Table of minimum direct gap, ionisation energy and electron affinity for films with (11-20) faces

For each of 12 films with (11-20) faces, the table gives minimum direct gap, ionisation energy and electron affinity. Values are results of PBE calculations carried out with CP2K 2026.2.

```json
[
  {"crystal": "AlGaO3(11-20)", "crystal structure": "R-3", "film": "9.9 Å", "minimum direct gap (eV)": 2.18, "ionisation energy (eV)": 7.077, "electron affinity (eV)": 4.899},
  {"crystal": "GaInSbP(11-20)", "crystal structure": "R3m", "film": "6.4 Å", "minimum direct gap (eV)": 0.34, "ionisation energy (eV)": 4.851, "electron affinity (eV)": 4.620},
  {"crystal": "Ga4InAs5(11-20)", "crystal structure": "R3m", "film": "6.2 Å", "minimum direct gap (eV)": 0.72, "ionisation energy (eV)": 4.865, "electron affinity (eV)": 4.442},
  {"crystal": "ZnCdSeS(11-20)", "crystal structure": "R3m", "film": "8.2 Å", "minimum direct gap (eV)": 1.71, "ionisation energy (eV)": 5.874, "electron affinity (eV)": 4.161},
  {"crystal": "CuAgCl2(11-20)", "crystal structure": "P3m1", "film": "5.9 Å", "minimum direct gap (eV)": 1.48, "ionisation energy (eV)": 5.509, "electron affinity (eV)": 4.063},
  {"crystal": "Ga2In3Sb2As3(11-20)", "crystal structure": "R3m", "film": "8.8 Å", "minimum direct gap (eV)": 0.78, "ionisation energy (eV)": 4.779, "electron affinity (eV)": 3.994},
  {"crystal": "Ga5As4P(11-20)", "crystal structure": "R3m", "film": "8.1 Å", "minimum direct gap (eV)": 1.32, "ionisation energy (eV)": 4.920, "electron affinity (eV)": 3.780},
  {"crystal": "Ag2BrCl(11-20)", "crystal structure": "R-3m", "film": "4.1 Å", "minimum direct gap (eV)": 2.87, "ionisation energy (eV)": 6.631, "electron affinity (eV)": 3.763},
  {"crystal": "SnPb4Se5(11-20)", "crystal structure": "R-3m", "film": "4.4 Å", "minimum direct gap (eV)": 1.42, "ionisation energy (eV)": 4.670, "electron affinity (eV)": 3.306},
  {"crystal": "SiGe(11-20)", "crystal structure": "R3m", "film": "6.0 Å, H-capped", "minimum direct gap (eV)": 1.52, "ionisation energy (eV)": 4.800, "electron affinity (eV)": 3.276},
  {"crystal": "SrCuP(11-20)", "crystal structure": "P6_3/mmc", "film": "8.3 Å", "minimum direct gap (eV)": 0.63, "ionisation energy (eV)": 3.321, "electron affinity (eV)": 2.692},
  {"crystal": "Ca2HN(11-20)", "crystal structure": "P-3m1", "film": "7.0 Å", "minimum direct gap (eV)": 1.01, "ionisation energy (eV)": 2.310, "electron affinity (eV)": 1.402}
]
```

Of the crystals listed, Ag2BrCl(11-20) has the largest minimum direct gap, at 2.87 eV, and GaInSbP(11-20) the smallest, at 0.34 eV. The ionisation energy and the minimum direct gap broadly rise together: a higher ionisation energy usually comes with a larger minimum direct gap.

The tendency does not hold for GaInSbP(11-20) compared with Ca2HN(11-20). With a higher ionisation energy (4.851 eV, against 2.310 eV for Ca2HN(11-20)), GaInSbP(11-20) has a smaller minimum direct gap, 0.34 eV against 1.01 eV. One more exception is given by Ga4InAs5(11-20) and SnPb4Se5(11-20). Although the ionisation energy of Ga4InAs5(11-20) is higher (4.865 eV compared with 4.670 eV), the minimum direct gap of Ga4InAs5(11-20) is smaller (0.72 eV compared with 1.42 eV). GaInSbP(11-20) and SiGe(11-20) have nearly the same ionisation energy (4.851 eV and 4.800 eV) but clearly different minimum direct gaps (0.34 eV and 1.52 eV).